For 8 crystals of space group P4/mmm, the minimum direct gaps were calculated with PBEsol0 using VASP 6.6.1. The results are given below. The geometries used here had been relaxed with r2SCAN. The mean atomic mass is not a calculated result but follows from the formula.

```json
[
  {"crystal": "Ca2ScTaO6", "minimum direct gap (eV)": 4.05, "mean atomic mass (u)": 40},
  {"crystal": "Sr3ZrTi2O9", "minimum direct gap (eV)": 4.32, "mean atomic mass (u)": 40},
  {"crystal": "Sc5AlN6", "minimum direct gap (eV)": 1.63, "mean atomic mass (u)": 28},
  {"crystal": "Ba2HfTiO6", "minimum direct gap (eV)": 4.59, "mean atomic mass (u)": 60},
  {"crystal": "Sc5InN6", "minimum direct gap (eV)": 1.79, "mean atomic mass (u)": 35},
  {"crystal": "SrTiAl2O6", "minimum direct gap (eV)": 2.40, "mean atomic mass (u)": 29},
  {"crystal": "Sc5GaN6", "minimum direct gap (eV)": 1.73, "mean atomic mass (u)": 32},
  {"crystal": "Sr2ScTaO6", "minimum direct gap (eV)": 3.50, "mean atomic mass (u)": 50}
]
```

Crystals with a larger minimum direct gap tend to have a higher mean atomic mass. The tendency does not hold for Sr3ZrTi2O9 and Sr2ScTaO6. The minimum direct gap of Sr3ZrTi2O9 is larger, 4.32 eV against 3.50 eV, but its mean atomic mass, 40 u, is lower than that of Sr2ScTaO6, 50 u. The 5 crystals that contain oxygen have a mean minimum direct gap of 3.77 eV, the others one of 1.72 eV. The minimum direct gap ranges from 1.63 eV for Sc5AlN6 to 4.59 eV for Ba2HfTiO6. Down one group of the periodic table, the series Sc5AlN6 1.63 eV, Sc5GaN6 1.73 eV, Sc5InN6 1.79 eV shows a minimum direct gap that rises step by step.